The table below lists the density and volume per atom of 8 crystals of three elements, all calculated with PBE in VASP.

| crystal | structure | density (g/cm³) | volume per atom (Å³) |
|---|---|---|---|
| Sc2AlF3 | P4/mmm | 3.079 | 15.6 |
| Mg3CdSe4 | Pm | 4.783 | 21.8 |
| GaAl3As4 | P1 | 3.949 | 23.7 |
| ZnCd2S3 | P1 | 4.433 | 24.1 |
| PdIrSi4 | P4/mmm | 7.235 | 15.7 |
| Zn3MoAs4 | Pm-3m | 6.738 | 18.2 |
| Mg3ZrN2 | P-4m2 | 3.576 | 14.9 |
| BeCd3S2 | Cmmm | 4.981 | 22.8 |

The volume per atom is largest for ZnCd2S3, at 24.1 Å³, and smallest for Mg3ZrN2, at 14.9 Å³. The density does not follow the volume per atom in any clear way in this set. Mean atomic mass divided by volume per atom gives the density. Working in u and Å³, the result is multiplied by 1.6605 to express it in g/cm³.